**A survey of volume per atom and density in crystals of space group P-3m1**

Using VASP 6.6.1 with PBE+D3(BJ), the volume per atom and density were calculated for 12 crystals of space group P-3m1, and the results are gathered in the table. Only the mean atomic mass is not computed here. It is fixed by the formula of each crystal.

```
crystal    volume per atom (Å³)  density (g/cm³)  mean atomic mass (u)
InAgI4                     33.3             6.06                 121.7
Ga4GeTe7                   25.9             6.65                 103.7
NbWSe4                     20.5             8.00                  98.8
ZrHf2VSe8                  22.9             6.84                  94.2
VPtSe2S2                   18.7             6.94                  78.0
GeSeS                      20.8             4.89                  61.2
Ga2CdPbO6                  12.7             7.27                  55.5
Zn2Ga2S5                   17.4             4.57                  47.8
Ga2CdSnO6                  12.4             6.22                  46.7
ZrTiS4                     19.9             3.71                  44.6
Ga2CdGeO6                  12.0             5.82                  42.0
ZnAl2SnO6                  11.3             4.90                  33.4
```

- The largest volume per atom in the table belongs to InAgI4 (33.3 Å³), and the smallest to ZnAl2SnO6 (11.3 Å³).
- The volume per atom and the mean atomic mass tend to rise together, with a larger volume per atom generally accompanied by a higher mean atomic mass.
- Not every crystal follows this pattern. Compare ZrTiS4 and Ga2CdPbO6, whose volume per atom values are 19.9 Å³ and 12.7 Å³, respectively. Although the volume per atom of ZrTiS4 is larger, its mean atomic mass (44.6 u) is lower than that of Ga2CdPbO6 (55.5 u).
- Down the group, the volume per atom increases step by step: Ga2CdGeO6 12.0 Å³, Ga2CdSnO6 12.4 Å³, Ga2CdPbO6 12.7 Å³.